For 11 crystals of space group P3m1 we list here the phonon-limited resistivity at 300 K, minimum optical phonon frequency, electron–phonon coupling constant and basal-plane Drude plasma energy, which were obtained from calculations with PBEsol, carried out in the unnamed code.

```
crystal   resistivity from phonons at 300 K (μΩ cm)  min. optical phonon at Γ (cm⁻¹)  electron–phonon coupling λ  basal-plane Drude plasma energy (eV)
Cu2AgIr                                          10                               55                         0.4                                   7.3
InAuPdSb                                         15                               76                         0.4                                   6.3
TaVMoP3                                          23                              148                         0.3                                   3.5
AlCuAg2                                           7                               60                         0.3                                   7.3
Ta2VMoC2                                         21                               82                         0.3                                   4.0
In3NiAg                                          11                               75                         0.2                                   5.7
WMoB                                             12                              178                         0.3                                   4.9
TiCuAg                                           44                               75                         1.2                                   5.3
Al2Cu3Ag                                          7                               51                         0.3                                   7.0
Al3CoCu                                           7                              183                         0.1                                   5.1
HfTaCN                                           23                               90                         0.4                                   3.2
```

- A mean basal-plane Drude plasma energy of 3.6 eV is found for the 3 crystals that contain tantalum, and of 6.1 eV for the rest.
- Comparing the basal-plane Drude plasma energy with the minimum optical phonon frequency, one finds that a higher basal-plane Drude plasma energy goes with a lower minimum optical phonon frequency in most of the table.
- A departure from this tendency is seen for Al3CoCu and HfTaCN. Of the two, Al3CoCu has the higher basal-plane Drude plasma energy, 5.1 eV compared with 3.2 eV, whereas its minimum optical phonon frequency, 183 cm⁻¹, is higher than the 90 cm⁻¹ of HfTaCN.